Results for crystals that contain magnesium: band gaps

The table below lists the band gaps of 10 crystals that contain magnesium, calculated with rSCAN in VASP. The crystal structures used in these calculations had previously been relaxed with PBEsol. Mean atomic masses are included for reference. They follow from the formula and are not outputs of the calculations. Whether all of these crystals can actually be prepared is not determined by the calculations, and several of them exist only on paper.

\begin{tabular}{lrrr}
\hline
crystal & structure & mean atomic mass (u) & band gap (eV) \\
\hline
MgTlCl3 & P6\_3/mmc & 67 & 4.93 \\
MgScGaO4 & R3m & 29 & 3.86 \\
MgZnSnSe4 & Aem2 & 75 & 1.62 \\
MgZnCdO3 & Cmc2\_1 & 42 & 1.45 \\
MgIn2SnN4 & Pm & 54 & 0.45 \\
Mg6BiAs3 & R-3m & 58 & 0.00 \\
MgZrSb2 & R-3m & 90 & 0.00 \\
MgCr4NiO8 & F-43m & 30 & 0.00 \\
Mg6SnP & Amm2 & 37 & 0.00 \\
Na2Mg5Sn3 & I4/mmm & 52 & 0.00 \\
\hline
\end{tabular}

In this table, the band gap shows no clear dependence on the mean atomic mass.